**Films that contain aluminium compared by minimum direct gap and electron affinity**

The table below lists 8 films that contain aluminium with their minimum direct gap and electron affinity, all calculated with HSE06@PBE in GPAW. Before these calculations, all structures were relaxed with LDA.

\begin{tabular}{lrrrr}
\hline
crystal & crystal structure & film & minimum direct gap (eV) & electron affinity (eV) \\
\hline
AlGa4As5(010) & Cm & 6.0 Å & 1.32 & 4.64 \\
Al2CO(11-20) & P-6m2 & 8.6 Å & 3.63 & 2.37 \\
Al2Ga2In2As5P(11-20) & – & 8 Å, P at the surface & 2.04 & 3.81 \\
Ga3AlN4(010) & Cm & 6.3 Å & 3.43 & 3.24 \\
AlInS3(10-10) & P6\_3/mmc & 13.5 Å & 1.83 & 4.34 \\
GaAlAs2(010) & Cm & 4.0 Å & 2.63 & 3.43 \\
YAlO3(11-20) & P3m1 & 9.9 Å & 4.43 & 1.51 \\
Al2Ga3P5(010) & Cm & 3.8 Å & 2.96 & 3.45 \\
\hline
\end{tabular}

- Looking at the electron affinity, AlGa4As5(010) comes out on top with 4.64 eV, and YAlO3(11-20) comes last with 1.51 eV.
- Crystals with a larger electron affinity tend to have a smaller minimum direct gap, though not in every case.
- One exception is Al2Ga3P5(010) compared with GaAlAs2(010): Al2Ga3P5(010) has the larger electron affinity of the two (3.45 eV against 3.43 eV), yet its minimum direct gap is larger (2.96 eV against 2.63 eV).
- Among the 3 crystals that contain arsenic, the mean electron affinity comes to 3.96 eV. The other crystals reach a mean of 2.98 eV.